**Calculated mean nearest-neighbour distance and bulk modulus for crystals that contain zinc**

We calculate the mean nearest-neighbour distance and bulk modulus of 14 crystals that contain zinc with Stillinger-Weber, using LAMMPS, and collect the results below.

| crystal | mean nearest-neighbour distance (Å) | bulk modulus (GPa) |
|---|---|---|
| Zn2TeSe (Cm) | 2.51 | 74.16 |
| ZnCdHg4S6 (Cm) | 2.46 | 67.34 |
| ZnCd2S3 (Imm2) | 2.41 | 65.38 |
| Zn3CdHgS5 (R3m) | 2.38 | 83.56 |
| ZnCd2Hg3Te6 (P1) | 2.74 | 44.12 |
| ZnCd7TeSe3S4 (Pm) | 2.53 | 58.47 |
| ZnHg5Te3Se3 (Cm) | 2.64 | 49.68 |
| ZnHg3SeS3 (Pm) | 2.46 | 68.57 |
| Zn5Hg3S8 (Pm) | 2.38 | 86.99 |
| Zn7HgSe7S (Pm) | 2.44 | 69.00 |
| ZnCd2Te2Se (Imm2) | 2.65 | 50.59 |
| Zn4CdTe5 (R3m) | 2.65 | 50.23 |
| Zn2Hg2TeSe2S (R3m) | 2.51 | 67.28 |
| Zn2CdHgSe3S (Pm) | 2.47 | 65.71 |

The bulk modulus and the mean nearest-neighbour distance mostly move in opposite directions across the table. Zn2TeSe and ZnCd2S3 go the other way. Zn2TeSe has the higher bulk modulus, 74.16 GPa against 65.38 GPa, and still its mean nearest-neighbour distance is larger, 2.51 Å against 2.41 Å.

Splitting the table, the 9 crystals that contain sulfur give a mean bulk modulus of 70.26 GPa, the remaining ones 53.76 GPa. Zn5Hg3S8 has the highest bulk modulus in the table, at 86.99 GPa, and ZnCd2Hg3Te6 the lowest, at 44.12 GPa.